**Worked example with point defects in crystals that contain nitrogen: density of states near the Fermi level and distance to the site's neighbours**

The table below lists the density of states near the Fermi level and distance to the site's neighbours of 11 point defects in crystals that contain nitrogen, all calculated with PBEsol in VASP.

```
crystal    crystal structure                      defect  DOS within 0.4 eV of the Fermi level (states/eV per atom)  mean distance to neighbours (Å)
Ta3Nb3C2N                 P3                     16.7% S                                                       0.36                           2.3265
W2Mo3N5                P-6m2                    12.5% Hf                                                       0.50                           2.2082
TiN                rock salt  Sb-doped, cell of 54 atoms                                                       0.39                           2.1273
HfTiVN3                P-3m1                      25% Zr                                                       0.51                           2.2465
TaBiSN2                P-6m2  Cd-doped, cell of 30 atoms                                                       0.23                           2.3225
HfTi3C2N2               Pmmm                     12.5% O                                                       0.28                           2.2738
ZrN                rock salt                       25% C                                                       0.29                           2.2919
HfAlN                 Pmn2_1                       25% C                                                       0.18                           2.0033
NbN                  WC type                      25% Bi                                                       0.37                           2.4216
Zr2TaNbN4               Pmm2  Pb-doped, cell of 32 atoms                                                       0.34                           2.4178
AlGa2AsN2               P3m1                       25% O                                                       0.18                           2.1263
```

In this set of crystals, the density of states near the Fermi level does not tell us much about the distance to the site's neighbours. The two show no clear connection. Of the crystals listed, 3 contain niobium. Their mean distance to the site's neighbours is 2.3886 Å, while the others have a mean of 2.2000 Å.